For this exercise we calculated the density of states near the Fermi level and work function of 17 films that contain silicon with PBE, using CP2K 2026.2, and collected the results in the table. Before the calculations, all structures were relaxed with a different method, LDA.

<table>
<tr><th>crystal</th><th>crystal structure</th><th>film</th><th>DOS within 0.2 eV of the Fermi level (states/eV per atom)</th><th>work function (eV)</th></tr>
<tr><td>TiSi2(001)</td><td>Fddd</td><td>6.3 Å</td><td>0.86</td><td>3.830</td></tr>
<tr><td>Ta2Si(101)</td><td>I4/mcm</td><td>3.9 Å</td><td>0.84</td><td>4.242</td></tr>
<tr><td>MoSiGe(110)</td><td>I4mm</td><td>4.6 Å</td><td>0.70</td><td>4.386</td></tr>
<tr><td>TaSi2(0001)</td><td>P6_222</td><td>10.9 Å</td><td>0.68</td><td>4.347</td></tr>
<tr><td>TiTaSi2(100)</td><td>–</td><td>10 Å, Ti at the surface</td><td>0.62</td><td>4.084</td></tr>
<tr><td>TaSiGe(010)</td><td>Fdd2</td><td>10.9 Å</td><td>0.61</td><td>4.528</td></tr>
<tr><td>TiVSi4(001)</td><td>P2/c</td><td>8.7 Å</td><td>0.58</td><td>4.826</td></tr>
<tr><td>Hf2Si(101)</td><td>I4/mcm</td><td>10.0 Å</td><td>0.57</td><td>3.509</td></tr>
<tr><td>NbNiSi(110)</td><td>half-Heusler</td><td>5.9 Å</td><td>0.56</td><td>4.593</td></tr>
<tr><td>Pt2SiGe(010)</td><td>Pmc2_1</td><td>6.0 Å</td><td>0.54</td><td>4.660</td></tr>
<tr><td>PdPtSi2(010)</td><td>Pmc2_1</td><td>5.9 Å</td><td>0.52</td><td>4.986</td></tr>
<tr><td>CoSi2(111)</td><td>fluorite</td><td>12.2 Å</td><td>0.51</td><td>5.033</td></tr>
<tr><td>NiSi2(111)</td><td>fluorite</td><td>6.2 Å</td><td>0.43</td><td>4.581</td></tr>
<tr><td>Ni2SiGe(001)</td><td>P2_1</td><td>13.7 Å</td><td>0.42</td><td>4.602</td></tr>
<tr><td>CoNiSi4(11-20)</td><td>R-3m</td><td>7.5 Å</td><td>0.39</td><td>5.071</td></tr>
<tr><td>CoNiSiGe(010)</td><td>Pmc2_1</td><td>11.5 Å</td><td>0.36</td><td>4.440</td></tr>
<tr><td>NiPtSi2(110)</td><td>P4mm</td><td>4.6 Å</td><td>0.24</td><td>4.975</td></tr>
</table>

No crystal in the table exceeds CoNiSi4(11-20) in work function (5.071 eV), and none falls below Hf2Si(101) (3.509 eV). Crystals with a larger work function mostly have a lower density of states near the Fermi level, although this is a tendency rather than a strict rule. Compare TiVSi4(001) with CoNiSiGe(010). Although TiVSi4(001) has the larger work function of the two (4.826 eV against 4.440 eV), its density of states near the Fermi level of 0.58 states/eV per atom is higher than the 0.36 states/eV per atom of CoNiSiGe(010). Compare also MoSiGe(110) with Hf2Si(101). With 4.386 eV against 3.509 eV, MoSiGe(110) has the larger work function, while its density of states near the Fermi level is higher: 0.70 states/eV per atom for MoSiGe(110) and 0.57 states/eV per atom for Hf2Si(101). The 3 crystals that contain platinum have a mean work function of 4.874 eV, the others one of 4.434 eV.